Crystals of space group I4/mmm and their calculated density, volume per atom and elastic constant C12

What you see in the table are the density, volume per atom and elastic constant C12 of 14 crystals of space group I4/mmm, calculated with PBEsol using VASP.

| crystal | density (g/cm³) | volume per atom (Å³) | C12 (GPa) |
|---|---|---|---|
| Mg | 1.796 | 22.5 | 41.33 |
| Ca4Sb2O | 3.998 | 24.9 | 26.05 |
| Sc4AlN5 | 4.292 | 10.7 | 82.67 |
| BaLi2Se2 | 4.616 | 22.2 | 11.10 |
| LaYSi | 5.291 | 26.8 | 38.99 |
| Li2PtH4 | 5.548 | 9.1 | 8.99 |
| ThAl8Cu4 | 5.836 | 15.4 | 68.89 |
| Sc2InN3 | 5.842 | 11.7 | 85.34 |
| Ag3BrCl2 | 6.218 | 21.1 | 53.68 |
| CaFe2As2 | 6.341 | 15.8 | 72.37 |
| ZnPb2TeSe2 | 7.994 | 26.5 | 45.96 |
| W2MoSi6 | 8.735 | 13.4 | 126.16 |
| Zr2TaC3 | 9.155 | 12.1 | 171.36 |
| Hf2TiN3 | 11.468 | 10.8 | 226.12 |

If you scan the elastic constant C12 column, the top value belongs to Hf2TiN3 with 226.12 GPa and the bottom value to Li2PtH4 with 8.99 GPa. Roughly speaking, the crystals that have the higher elastic constant C12 are also the ones with the higher density, though there are exceptions.

One pair that breaks the pattern is Mg and Li2PtH4. The elastic constant C12 of Mg is 41.33 GPa and that of Li2PtH4 is 8.99 GPa, yet the density of Mg, 1.796 g/cm³, is lower than the 5.548 g/cm³ of Li2PtH4. Sc4AlN5 and ZnPb2TeSe2 break the pattern too. Sc4AlN5 has the higher elastic constant C12 of the two (82.67 GPa against 45.96 GPa), but its density of 4.292 g/cm³ is lower than the 7.994 g/cm³ of ZnPb2TeSe2.